Point defects in crystals that contain aluminium: change in volume per atom and substitution energy

We start from a table of 20 point defects in crystals that contain aluminium. The columns give the change in volume per atom and substitution energy, which were obtained from r2SCAN+D3(BJ)-ATM calculations run in the unnamed code.

```
crystal,crystal structure,defect,change in volume (%),substitution energy (eV)
Al6InSb7,R3m,"Ga-doped, cell of 56 atoms",-0.7,-0.1
Al4SbAsP2,R3m,"Te-doped, cell of 32 atoms",-0.5,0.2
Al4Se3S,P3m1,"Ge-doped, cell of 32 atoms",-0.3,2.1
Al3Ga5N8,P3m1,"Si-doped, cell of 48 atoms",0.0,0.8
AlN,wurtzite,"O-doped, +2.4% biaxial strain in the (0001) plane, cell of 48 atoms",0.5,0.6
YAl3In2N6,P3m1,"C-doped, cell of 48 atoms",0.5,4.3
V2AlC,P6_3/mmc,"B-doped, cell of 32 atoms",0.6,0.8
Al5In2As4P3,R3m,"Si-doped, cell of 42 atoms",0.6,2.7
Al2GaInAsP3,Cm,"Cd-doped, cell of 48 atoms",0.8,2.1
MgAlInSe4,I-4,"Si-doped, cell of 56 atoms",0.8,2.9
TiAl3,Cu3Au type,"Hf-doped, cell of 32 atoms",1.1,0.1
AlAgSeS,R3m,"Sb-doped, +3% biaxial strain in the (0001) plane, cell of 28 atoms",1.1,1.2
LiZrAlPd,F-43m,"Na-doped, cell of 32 atoms",1.2,1.5
AlAs,zinc blende,"Bi-doped, cell of 54 atoms",1.3,1.8
AlAgS2,P3m1,"Cd-doped, cell of 36 atoms",1.8,2.8
Al4Bi2O9,Pbam,"Zn-doped, cell of 30 atoms",2.1,6.4
AlCu2BS4,I-4,"Sn-doped, cell of 32 atoms",2.9,3.4
LaAlO3,R-3c,"W-doped, cell of 40 atoms",3.1,6.1
AlAgO2,Pna2_1,"P-doped, cell of 32 atoms",3.5,5.1
Sr3Al2O6,I4/mmm,"P-doped, cell of 44 atoms",4.2,8.0
```

The substitution energy ranges from -0.1 eV for Ga-doped Al6InSb7 up to 8.0 eV for P-doped Sr3Al2O6. There is a clear tendency here: where the substitution energy is higher, the change in volume per atom is usually larger too. Compare Ge-doped Al4Se3S and Hf-doped TiAl3. Ge-doped Al4Se3S has the higher substitution energy, 2.1 eV against 0.1 eV. But its change in volume per atom, -0.3 %, is smaller than the 1.1 % of Hf-doped TiAl3. The 4 crystals that contain oxygen have a mean substitution energy of 6.4 eV. For the others, the mean is 1.7 eV.

We treat the defects as neutral and take the energies for atoms exchanged with the pure elements.